Calculated mean nearest-neighbour distance, density and formation energy for crystals that contain sodium

We ran PET-MAD-S 1.6 calculations in UPET on 12 crystals that contain sodium, and the table shows the resulting mean nearest-neighbour distance, density and formation energy. The mean atomic mass is included for reference and is fixed by the formula, not by any calculation.

```json
[
  {"crystal": "NaBF4", "structure": "Cmcm", "mean nearest-neighbour distance (Å)": 1.549, "mean atomic mass (u)": 18.30, "density (g/cm³)": 2.6, "formation energy (eV/atom)": -3.2006},
  {"crystal": "NaAgCl2", "structure": "Pmmn", "mean nearest-neighbour distance (Å)": 2.790, "mean atomic mass (u)": 50.44, "density (g/cm³)": 3.8, "formation energy (eV/atom)": -1.3761},
  {"crystal": "Na4AuBiS4", "structure": "C2/m", "mean nearest-neighbour distance (Å)": 2.669, "mean atomic mass (u)": 62.61, "density (g/cm³)": 4.2, "formation energy (eV/atom)": -0.8051},
  {"crystal": "Na2Se3", "structure": "Cmc2_1", "mean nearest-neighbour distance (Å)": 2.664, "mean atomic mass (u)": 56.58, "density (g/cm³)": 3.8, "formation energy (eV/atom)": -0.7881},
  {"crystal": "Na9Sb2P", "structure": "Immm", "mean nearest-neighbour distance (Å)": 3.025, "mean atomic mass (u)": 40.12, "density (g/cm³)": 2.7, "formation energy (eV/atom)": -0.5123},
  {"crystal": "Na4TaSbAs4", "structure": "I222", "mean nearest-neighbour distance (Å)": 2.678, "mean atomic mass (u)": 69.44, "density (g/cm³)": 4.1, "formation energy (eV/atom)": -0.4016},
  {"crystal": "Na2HgSn", "structure": "F-43m", "mean nearest-neighbour distance (Å)": 3.133, "mean atomic mass (u)": 91.32, "density (g/cm³)": 6.4, "formation energy (eV/atom)": -0.2618},
  {"crystal": "Na8InAg3Pb4", "structure": "P-6m2", "mean nearest-neighbour distance (Å)": 3.094, "mean atomic mass (u)": 90.70, "density (g/cm³)": 5.4, "formation energy (eV/atom)": -0.1582},
  {"crystal": "NaAlSi", "structure": "P4/nmm", "mean nearest-neighbour distance (Å)": 2.744, "mean atomic mass (u)": 26.02, "density (g/cm³)": 2.1, "formation energy (eV/atom)": -0.1448},
  {"crystal": "Na6AsN", "structure": "P-6m2", "mean nearest-neighbour distance (Å)": 2.644, "mean atomic mass (u)": 28.36, "density (g/cm³)": 2.3, "formation energy (eV/atom)": -0.1006},
  {"crystal": "NaYCu5Ir5", "structure": "Cmm2", "mean nearest-neighbour distance (Å)": 2.539, "mean atomic mass (u)": 115.89, "density (g/cm³)": 12.3, "formation energy (eV/atom)": -0.0519},
  {"crystal": "Na2AlBC2", "structure": "P-6m2", "mean nearest-neighbour distance (Å)": 2.119, "mean atomic mass (u)": 17.97, "density (g/cm³)": 2.4, "formation energy (eV/atom)": 0.2483}
]
```

The formation energy does not follow the mean nearest-neighbour distance in any recognisable pattern across this set. The formation energy ranges from −3.2006 eV/atom for NaBF4 up to 0.2483 eV/atom for Na2AlBC2.